For 8 crystals of two elements, the band gaps were calculated with r2SCAN50 in the unnamed plane-wave code, and the results are collected in the following table. No calculation enters the mean atomic mass, which is fixed by the formula of each crystal.

```
crystal             mean atomic mass (u)  band gap (eV)
TlCl (CsCl type)                   119.9            5.1
GaSb (zinc blende)                  95.7            3.1
InAs (zinc blende)                  94.9            2.7
MgI2 (CdI2 type)                    92.7            7.1
ZnSe (zinc blende)                  72.2            5.1
KBr (rock salt)                     59.5            8.2
CaS (rock salt)                     36.1            6.0
NaCl (rock salt)                    29.2            9.6
```

The band gap ranges from 2.7 eV for InAs to 9.6 eV for NaCl. The mean atomic mass tends to be lower where the band gap is larger. The tendency does not hold for TlCl and InAs. Here TlCl has the larger band gap (5.1 eV, against 2.7 eV for InAs), but its mean atomic mass, 119.9 u, is higher than the 94.9 u found for InAs.